### Computed mean nearest-neighbour distance, bulk modulus and Young's modulus of crystals of space group C2

The table lists 15 crystals of space group C2. For each, it gives the mean nearest-neighbour distance, bulk modulus and Young's modulus. The values were calculated with SevenNet-l3i5 in SevenNet.

```
crystal,mean nearest-neighbour distance (Å),bulk modulus (GPa),Young's modulus (GPa)
Na4IrRuO6,2.132,92.8,110.94
CaZn2O3,2.045,102.4,68.73
TiWSi2Ge2,2.574,169.5,193.59
MgGa2Se2S2,2.375,35.0,47.10
ScAlN2O8,1.466,26.7,47.27
Nb4As3P,2.605,177.3,208.95
LaScSi2O7,1.749,131.8,146.04
AlFeN2O8,1.452,57.7,47.63
Sb2AsPO10,1.722,80.4,108.14
Mg2SiSnN4,1.909,141.0,188.84
Si2GeSnO8,1.673,14.1,43.73
Cu5Au3O4,1.893,89.1,15.88
LaScNb2O8,1.977,128.9,95.13
CdAu10Sn,2.896,112.2,28.61
Au2AsPO8,1.708,25.9,34.84
```

We saw a tendency in the table. Where the mean nearest-neighbour distance was larger, the bulk modulus was mostly higher too. MgGa2Se2S2 went against this. Its mean nearest-neighbour distance was larger than that of LaScSi2O7 (2.375 Å against 1.749 Å). Yet its bulk modulus was lower: 35.0 GPa against 131.8 GPa. Na4IrRuO6 was another exception. Its mean nearest-neighbour distance was larger than that of Mg2SiSnN4 (2.132 Å against 1.909 Å). Yet its bulk modulus was lower than that of Mg2SiSnN4 (92.8 GPa against 141.0 GPa).